Elastic constant C12, elastic constant C13, density and elastic constant C33 of crystals of space group P4/nmm

For 18 crystals of space group P4/nmm, we calculated the elastic constant C12, elastic constant C13, density and elastic constant C33 using PET-MAD-S 1.6 as implemented in UPET, and the results are collected here.

| crystal | C12 (GPa) | C13 (GPa) | density (g/cm³) | C33 (GPa) |
|---|---|---|---|---|
| SrAgSeBr | 28 | 27.40 | 5.6 | 43 |
| NaMgBi | 5 | 15.41 | 4.9 | 54 |
| NaAgSe | 17 | 27.15 | 5.3 | 63 |
| HfSiSe | 71 | 64.84 | 8.6 | 64 |
| CaCdPF | 31 | 43.92 | 4.5 | 78 |
| BaZnPdSb2 | 43 | 46.36 | 7.3 | 83 |
| ZrPdPb2 | 54 | 55.94 | 11.3 | 116 |
| LaGaPd2Sb | 51 | 76.50 | 8.5 | 118 |
| LiBe2Ge2 | 53 | 34.01 | 3.9 | 164 |
| InAlN2 | 58 | 135.63 | 6.6 | 279 |
| TaCu | 193 | 118.18 | 13.5 | 285 |
| TaAlN | 169 | 72.91 | 9.4 | 294 |
| AlMoN | 152 | 118.35 | 6.1 | 296 |
| YInN2 | 56 | 103.18 | 7.0 | 297 |
| WSiAs | 154 | 109.10 | 10.4 | 342 |
| NbSiC | 170 | 112.17 | 6.1 | 362 |
| TaRuN | 244 | 146.96 | 13.7 | 416 |
| RuWN | 238 | 221.11 | 14.4 | 440 |

In this set, the density spans 3.9 g/cm³ (LiBe2Ge2) to 14.4 g/cm³ (RuWN). The density and the elastic constant C12 broadly rise together: where the density is higher, the elastic constant C12 is mostly higher. Compare ZrPdPb2 and NbSiC: the density is higher for ZrPdPb2 (11.3 g/cm³ against 6.1 g/cm³), while the elastic constant C12 of ZrPdPb2 is lower (54 GPa against 170 GPa). The 3 crystals that contain tantalum have a mean density of 12.2 g/cm³, compared with 7.4 g/cm³ for the rest.

Not all of these crystals are known to be makeable, since calculations of this kind cannot show that, and some exist only on paper.